**Point defects in crystals that contain tantalum: calculated density of states near the Fermi level and outward shift of the neighbours**

This table gives the density of states near the Fermi level and outward shift of the neighbours for 9 point defects in crystals that contain tantalum. The values come from calculations with r2SCAN, done in the unnamed plane-wave code.

```
crystal     crystal structure                                             defect  DOS within 0.4 eV of the Fermi level (states/eV per atom)  mean outward shift of neighbours (Å)
ZrHf2Ta3N6               P3m1  Hf-on-Ta antisite (site 1 of 3), cell of 48 atoms                                                      0.285                                 0.035
Ta3Nb2C5                 R-3m         Ta vacancy (site 2 of 2), cell of 39 atoms                                                      0.298                                 0.053
Ta4Ru3W                I4/mmm        Ru vacancy (14-fold site), cell of 31 atoms                                                      0.692                                -0.036
TaMoN2                    P-6         Ta vacancy (6-fold site), cell of 35 atoms                                                      0.359                                 0.069
ZrTaC2                   R-3m                       Ta vacancy, cell of 27 atoms                                                      0.221                                 0.122
Ta2Mo2AsP3                 Cm   As-on-P antisite (site 3 of 3), cell of 24 atoms                                                      0.339                                 0.049
HfTa2C3                  Immm          C vacancy (site 1 of 2), cell of 29 atoms                                                      0.262                                 0.089
TaWN2                    Pmm2                 W-on-Ta antisite, cell of 32 atoms                                                      0.390                                 0.000
Ta5Si3               P6_3/mcm                       Si vacancy, cell of 31 atoms                                                      0.564                                 0.003
```

In most cases, a larger outward shift of the neighbours goes with a lower density of states near the Fermi level. The tendency fails for the Ta vacancy in TaMoN2 and the Hf-on-Ta antisite in ZrHf2Ta3N6. Of the two, the Ta vacancy in TaMoN2 has the larger outward shift of the neighbours, with 0.069 Å against 0.035 Å. But the density of states near the Fermi level of the Ta vacancy in TaMoN2 is higher: 0.359 states/eV per atom against 0.285 states/eV per atom. The mean outward shift of the neighbours is 0.088 Å for the 3 crystals that contain carbon. It is 0.020 Å for the remaining crystals. At the top of the range in outward shift of the neighbours stands the Ta vacancy in ZrTaC2, with 0.122 Å. At the bottom stands the Ru vacancy in Ta4Ru3W, with -0.036 Å.